# Calculated Debye temperature, elastic constant C11, lattice parameter a and elastic constant C13 of crystals of space group P3m1 that contain selenium

The Debye temperature, elastic constant C11, lattice parameter a and elastic constant C13 were calculated for 10 crystals of space group P3m1 that contain selenium. The method is PBEsol. The program is the unnamed code.

```
crystal	elastic Debye temperature (K)	C11 (GPa)	a (Å)	C13 (GPa)
CdSn2Se2S	231.2	96.3	4.107	50.0
Sn2PbSe2S	243.2	97.3	4.194	43.9
Zn3Cd3Se2S4	248.7	92.4	4.007	43.7
Zn3CdSe2S2	270.6	101.5	3.960	42.6
Mg3Zn3Se2S4	300.2	95.1	3.963	41.9
HgCdSe2	157.7	71.6	4.322	36.9
InAgSe2	147.2	67.4	4.287	36.1
Hg4TeSe2S	141.6	67.5	4.354	35.1
Zn2Cd2Te3Se	184.3	66.3	4.347	31.0
Zn3CdTe3Se	207.4	76.0	4.273	30.2
```

Crystals with a higher Debye temperature mostly have a smaller lattice parameter a. Zn2Cd2Te3Se is an exception. Its Debye temperature is higher than that of InAgSe2 (184.3 K against 147.2 K). But its lattice parameter a is larger: 4.347 Å against 4.287 Å. Split the table into the 6 crystals that contain sulfur and the rest. The mean lattice parameter a is 4.098 Å for the first group and 4.307 Å for the second.

Whether all of these crystals can be made is not settled by these calculations. Some are only on paper.